# Table of surface energy and mean nearest-neighbour distance for films with (010) faces that contain silicon

The table lists surface energy and mean nearest-neighbour distance for 17 films with (010) faces that contain silicon. All values were calculated with PET-OMat-S in UPET.

\begin{tabular}{lrrrr}
\hline
crystal & crystal structure & film & surface energy (J/m²) & mean nearest-neighbour distance (Å) \\
\hline
NbW2SiGe5(010) & Cm & 7.0 Å & 1.54 & 2.6327 \\
Sr2ZnPdSi6(010) & Cm & 6.6 Å & 0.62 & 2.6062 \\
WMoSi2Ge2(010) & Cm & 6.6 Å & 2.15 & 2.5840 \\
Ta2Si3Ge(010) & Amm2 & 4.6 Å & 1.62 & 2.5639 \\
TiTaSiGe(010) & Cm & 5.4 Å & 1.59 & 2.5246 \\
ZrPtSi2(010) & Pmn2\_1 & 11.6 Å & 1.65 & 2.5233 \\
TiVSi4(010) & P2/c & 16.9 Å & 1.74 & 2.4959 \\
Pt2SiGe(010) & Pmc2\_1 & 18.3 Å & 1.48 & 2.4314 \\
PtSi(010) & Pnma & 5.5 Å & 1.37 & 2.4066 \\
NiPtSi2(010) & Pmc2\_1 & 11.7 Å & 1.83 & 2.3338 \\
Ni4SiGe(010) & Pmn2\_1 & 10.0 Å & 1.85 & 2.3245 \\
NiSi(010) & Pmmn & 9.8 Å & 1.66 & 2.3206 \\
ZnSiAsP(010) & Cc & 11.6 Å & 0.72 & 2.3195 \\
CoAuSi2(010) & Pmc2\_1 & 6.0 Å & 1.18 & 2.3173 \\
CoNiSiGe(010) & Pmc2\_1 & 17.8 Å & 1.88 & 2.2946 \\
Si3Ge4C(010) & Cm & 7.5 Å & 0.84 & 2.1683 \\
SiGeC(010) & Imm2 & 6.9 Å & 1.42 & 2.0037 \\
\hline
\end{tabular}

The surface energy ranges from 0.62 J/m² for Sr2ZnPdSi6(010) to 2.15 J/m² for WMoSi2Ge2(010). The surface energy does not follow the mean nearest-neighbour distance in any clear way here. Compare Sr2ZnPdSi6(010) with WMoSi2Ge2(010). Their mean nearest-neighbour distance values, 2.6062 Å and 2.5840 Å, are nearly the same. Their surface energy values, 0.62 J/m² and 2.15 J/m², are clearly different. Consider the 4 crystals that contain nickel. Their surface energy averages 1.80 J/m². The remaining crystals average 1.38 J/m².